Mean nearest-neighbour distance, Drude plasma energy and product of resistivity and mean free path of crystals of two elements

Below are 13 crystals of two elements. The columns give their mean nearest-neighbour distance, Drude plasma energy and product of resistivity and mean free path. These values come from r2SCAN calculations in the unnamed plane-wave code.

| crystal | structure | mean nearest-neighbour distance (Å) | Drude plasma energy (eV) | resistivity × mean free path (×10⁻¹⁶ Ω m²) |
|---|---|---|---|---|
| Ta3C2 | R-3m | 2.19 | 5.275 | 13.40 |
| GaNi | CsCl type | 2.49 | 7.402 | 7.07 |
| Cu2Pt | I4/mmm | 2.52 | 7.242 | 8.19 |
| Ga3Pt2 | P-3m1 | 2.52 | 5.451 | 15.26 |
| AlCu | R-3m | 2.59 | 8.170 | 7.98 |
| TiGa3 | I4/mmm | 2.66 | 4.828 | 14.39 |
| Ti2Cu | I4/mmm | 2.69 | 3.541 | 16.87 |
| Al5Cu | Pmmm | 2.71 | 9.959 | 6.44 |
| Ta5Mo | Cmmm | 2.80 | 6.759 | 6.19 |
| AuPt | P4/nmm | 2.80 | 5.906 | 8.86 |
| NbW3 | Cu3Au type | 2.87 | 7.419 | 4.97 |
| Au3Pd | Cu3Au type | 2.88 | 7.302 | 9.89 |
| Zr3Sn | I4/mmm | 3.08 | 3.849 | 14.19 |

Crystals with a larger product of resistivity and mean free path mostly have a lower Drude plasma energy. This is a tendency, not a strict rule. An exception: AlCu has a product of resistivity and mean free path of 7.98 ×10⁻¹⁶ Ω m², above the 6.19 ×10⁻¹⁶ Ω m² of Ta5Mo. Its Drude plasma energy, 8.170 eV, is higher than the 6.759 eV of Ta5Mo.